This brief covers 12 crystals of space group Pmm2. The effective hole mass, effective electron mass and band gap in the table come from my PBEsol calculations in VASP. I took the mean atomic mass from the formula, not from the calculations. Whether each crystal here can actually be made is beyond what these calculations show. Some exist only on paper.

| crystal | mean atomic mass (u) | hole mass (mₑ) | electron mass (mₑ) | band gap (eV) |
|---|---|---|---|---|
| Sc6AlInN8 | 32.72 | 0.459 | 0.23 | 0.313 |
| TaNbO5 | 50.55 | 1.999 | 0.61 | 1.922 |
| Zr4SeO7 | 46.32 | 0.877 | 0.69 | 1.158 |
| Mg3CdTe3Se | 80.89 | 0.357 | 0.16 | 1.615 |
| AlGa5As4P2 | 61.44 | 0.147 | 0.07 | 1.044 |
| KTi2BiO6 | 43.98 | 1.449 | 1.22 | 2.574 |
| BeCdSeS | 58.11 | 0.338 | 0.18 | 1.497 |
| HfSi2Ge2Sn3O16 | 41.33 | 1.434 | 0.27 | 1.710 |
| Ca2Zn2S3O | 40.39 | 0.446 | 0.27 | 1.567 |
| Zr2SnPbO6 | 60.44 | 0.546 | 0.35 | 1.531 |
| MgCdTeS | 74.09 | 0.361 | 0.15 | 1.080 |
| MgBeCd2Se4 | 71.75 | 0.286 | 0.13 | 1.385 |

I see a tendency for a larger effective hole mass to go with a larger effective electron mass. It is not without exceptions. I note an exception in MgCdTeS and BeCdSeS. The effective hole mass is 0.361 mₑ for MgCdTeS and 0.338 mₑ for BeCdSeS, and the effective electron mass is 0.15 mₑ and 0.18 mₑ, so the effective electron mass of MgCdTeS is smaller. With effective hole masses of 1.449 mₑ and 1.434 mₑ, KTi2BiO6 and HfSi2Ge2Sn3O16 are almost alike. Their effective electron masses, 1.22 mₑ and 0.27 mₑ, are not. Mean effective hole mass: 1.125 mₑ for the 6 crystals that contain oxygen, 0.325 mₑ for all others. The effective hole mass is largest for TaNbO5 and smallest for AlGa5As4P2, at 1.999 mₑ and 0.147 mₑ respectively.